**Comparing crystals that contain gallium by density and minimum optical phonon frequency**

Below you will find 15 crystals that contain gallium. Their density and minimum optical phonon frequency were calculated with MACE-MPA-0+D3(BJ), and MACE was the program used. The mean atomic mass in the table is not a calculated result. It follows directly from the chemical formula.

| crystal | structure | density (g/cm³) | mean atomic mass (u) | min. optical phonon at Γ (cm⁻¹) |
|---|---|---|---|---|
| Al3Ga3P5N | Cm | 3.4 | 38.2 | 81.11 |
| Ga4N3Cl3 | Cm | 3.6 | 42.7 | 33.49 |
| KGaSnO4 | P6_3 | 3.8 | 41.6 | -103.61 |
| Ga2SeS | R3m | 4.4 | 62.6 | 66.02 |
| Ga4TeSeS2 | Cm | 4.7 | 68.7 | 59.68 |
| GaInSeS | P3m1 | 4.7 | 73.9 | 20.00 |
| Ga3AlAs4 | P3m1 | 4.8 | 67.0 | 50.17 |
| ScGaIn2As4 | P3m1 | 4.9 | 80.5 | 27.10 |
| ScAlGa2O6 | Cm | 4.9 | 30.7 | 53.70 |
| GaInSe2 | Pmn2_1 | 5.2 | 85.6 | 20.47 |
| GaInAs2 | P3m1 | 5.4 | 83.6 | 46.81 |
| Sc2AlGa2N5 | C2/m | 5.4 | 32.6 | 32.64 |
| GaInO3 | Cmc2_1 | 6.0 | 46.5 | 69.62 |
| GaInN2 | P3m1 | 6.5 | 53.1 | 98.33 |
| LuGaO3 | Imm2 | 8.7 | 58.5 | -96.77 |

The highest minimum optical phonon frequency belongs to GaInN2, at 98.33 cm⁻¹. At the other end sits KGaSnO4, whose minimum optical phonon frequency of -103.61 cm⁻¹ is the lowest in the table. In this set of crystals, the mean atomic mass does not tell us much about the minimum optical phonon frequency. The two show no clear connection. The 4 crystals that contain oxygen have a mean minimum optical phonon frequency of -19.26 cm⁻¹. For the others, the mean is 48.71 cm⁻¹. In this table, a negative phonon frequency stands for an imaginary frequency. An imaginary frequency tells us that the structure is not stable in this form. Calculations of this kind do not tell us whether all of these crystals can be made, and some of them exist only on paper.